Mean nearest-neighbour distance, longitudinal speed of sound, Debye temperature and elastic constant C33 of crystals that contain sulfur

Each of the 10 crystals that contain sulfur in the table was calculated with MACE-MPA-0 in MACE 0.3.16, and the columns give the mean nearest-neighbour distance, longitudinal speed of sound, Debye temperature and elastic constant C33 that came out.

```
crystal             mean nearest-neighbour distance (Å)  longitudinal speed of sound (km/s)  elastic Debye temperature (K)  C33 (GPa)
Mg3Se2S (I-4m2)                                   2.544                               5.173                         287.89         65
Li6CS (P-6m2)                                     2.195                               6.904                         524.03        115
ZnBeS2 (P3m1)                                     2.176                               6.296                         440.42        184
ZnHgS2 (R3m)                                      2.416                               3.839                         224.34        112
Mg2SeS (P-4m2)                                    2.529                               5.415                         301.79         68
LiNdSO (P4/nmm)                                   2.379                               5.236                         383.02        109
Be2Cd4Se3S3 (P3m1)                                2.403                               4.096                         224.44        121
HfSiS4 (I4_1/amd)                                 2.211                               5.242                         316.54        182
Cr3FeS8 (R-3)                                     2.296                               6.543                         541.53        183
Mg2Zn2SeS3 (P3m1)                                 2.414                               5.287                         320.31        103
```

The elastic constant C33 spans the range from 65 GPa for Mg3Se2S to 184 GPa for ZnBeS2. The mean nearest-neighbour distance and the elastic constant C33 broadly run against each other here. Where the mean nearest-neighbour distance is larger, the elastic constant C33 is mostly lower.

Compare Cr3FeS8 with Li6CS. Although Cr3FeS8 has a larger mean nearest-neighbour distance (2.296 Å versus 2.195 Å), its elastic constant C33 is higher (183 GPa versus 115 GPa). The mean elastic constant C33 is 79 GPa among the 3 crystals that contain magnesium and 144 GPa among the rest.